Maximum lasting d-shell moment and Sommerfeld coefficient of crystals that contain aluminium

For 14 crystals that contain aluminium, the maximum lasting d-shell moment and Sommerfeld coefficient below were computed with PBEsol+DMFT using w2dynamics 1.1.5 on the bands of Quantum ESPRESSO 7.5. Structures: relaxed with r2SCAN before these calculations. DMFT describes the paramagnet at 600 K. The column of mean atomic mass is taken from the formula alone.

```
crystal	structure	max. lasting moment of a d shell (μB)	Sommerfeld coefficient γ (mJ/(K²·mol of atoms))	mean atomic mass (u)
NbAl3Mo4	P4/mmm	0.11	1.50	69.7
Al8FeRuOs2	Pm	0.67	1.66	62.8
NbAl5Pt2	I4/mmm	0.17	1.23	77.2
TiAl4Cu	I4/mmm	0.38	3.01	36.6
Al2Ru	antifluorite	0.08	1.09	51.7
AlNiCu2	P4/mmm	0.06	1.35	53.2
AlCoGe	P4/nmm	0.12	1.71	52.8
Nb4Al3	P6/mmm	0.18	2.58	64.7
TiAl	Pmma	0.29	3.11	37.4
Al3NiIrRu	P3m1	0.09	1.36	72.2
MnAl2	P4/mmm	1.29	7.15	36.3
Al3CoNi2	P-3m1	0.31	2.16	42.9
AlWMo2	P4_2/mmc	0.00	1.08	100.7
AlNi3	Cu3Au type	0.15	5.01	50.8
```

In most pairs of crystals, the one with the larger Sommerfeld coefficient also has the larger maximum lasting d-shell moment. Compare AlNi3 and Al8FeRuOs2: the Sommerfeld coefficient is 5.01 mJ/(K²·mol of atoms) against 1.66 mJ/(K²·mol of atoms), so larger for AlNi3, but the maximum lasting d-shell moment of AlNi3, 0.15 μB, is smaller than the 0.67 μB of Al8FeRuOs2. The maximum lasting d-shell moment ranges from 0.00 μB for AlWMo2 to 1.29 μB for MnAl2.